## Calculated density and formation energy of crystals that contain gallium

The entries in the table are the density and formation energy of 9 crystals that contain gallium, computed with PET-OMAD-S+D3(BJ) in UPET. The mean atomic mass is simply obtained from the formula, whereas the other values come from the calculations.

| crystal | structure | density (g/cm³) | mean atomic mass (u) | formation energy (eV/atom) |
|---|---|---|---|---|
| LiGaS2 | P-3m1 | 3.767 | 35 | -1.07 |
| AlGaInP3 | P1 | 3.958 | 51 | -0.33 |
| Al2GaAs3 | P3m1 | 4.349 | 58 | -0.33 |
| Al5Ga2In3As10 | Pm | 4.806 | 68 | -0.26 |
| Ga4PN3 | Imm2 | 5.580 | 44 | -0.14 |
| Ga4InSb5 | I-4m2 | 5.818 | 100 | -0.04 |
| Y2Al2Ga3N7 | R3m | 6.247 | 38 | -0.97 |
| Sc2GaInN4 | P4mm | 6.293 | 41 | -1.12 |
| Ga3InN4 | Cm | 6.488 | 48 | -0.48 |

The highest density in the table belongs to Ga3InN4 (6.488 g/cm³), the lowest to LiGaS2 (3.767 g/cm³). Between the density and the formation energy there is no clear relation in this table. The mean density is 6.152 g/cm³ for the 4 crystals that contain nitrogen and 4.540 g/cm³ for all other crystals in the table.